Table of mean nearest-neighbour distance and work function for films that contain aluminium

This table collects calculated mean nearest-neighbour distance and work function for 13 films that contain aluminium. All values come from PBEsol calculations carried out in GPAW.

<table>
<tr><th>crystal</th><th>crystal structure</th><th>film</th><th>mean nearest-neighbour distance (Å)</th><th>work function (eV)</th></tr>
<tr><td>Al2Cd(001)</td><td>–</td><td>8 Å, Al at the surface</td><td>2.972</td><td>4.34</td></tr>
<tr><td>BaAl4(100)</td><td>I4/mmm</td><td>9.1 Å</td><td>2.835</td><td>3.53</td></tr>
<tr><td>AlAg(0001)</td><td>–</td><td>10 Å, Al at the surface</td><td>2.805</td><td>4.18</td></tr>
<tr><td>Al6In(100)</td><td>C2/m</td><td>14.2 Å</td><td>2.790</td><td>4.03</td></tr>
<tr><td>Al3InAs4(100)</td><td>I4/mmm</td><td>10.7 Å</td><td>2.594</td><td>4.75</td></tr>
<tr><td>TiAl6Ni(010)</td><td>C2/m</td><td>9.8 Å</td><td>2.587</td><td>4.27</td></tr>
<tr><td>Al2Ru(001)</td><td>Fddd</td><td>8.8 Å</td><td>2.559</td><td>4.58</td></tr>
<tr><td>AlIr(110)</td><td>–</td><td>11 Å, Al at the surface</td><td>2.542</td><td>5.14</td></tr>
<tr><td>VAl(11-20)</td><td>WC type</td><td>6.8 Å</td><td>2.530</td><td>4.05</td></tr>
<tr><td>AlCu(11-20)</td><td>WC type</td><td>12.4 Å</td><td>2.506</td><td>4.20</td></tr>
<tr><td>Al2Cu(101)</td><td>I4/mcm</td><td>9.4 Å</td><td>2.499</td><td>4.59</td></tr>
<tr><td>ZnAlPd(110)</td><td>–</td><td>8 Å, Zn at the surface</td><td>2.489</td><td>4.12</td></tr>
<tr><td>Al4CuRh(100)</td><td>I422</td><td>9.0 Å</td><td>2.477</td><td>4.39</td></tr>
</table>

Within this set, knowing the work function of a crystal says little about its mean nearest-neighbour distance. In this table the largest work function belongs to AlIr(110) (5.14 eV) and the smallest to BaAl4(100) (3.53 eV).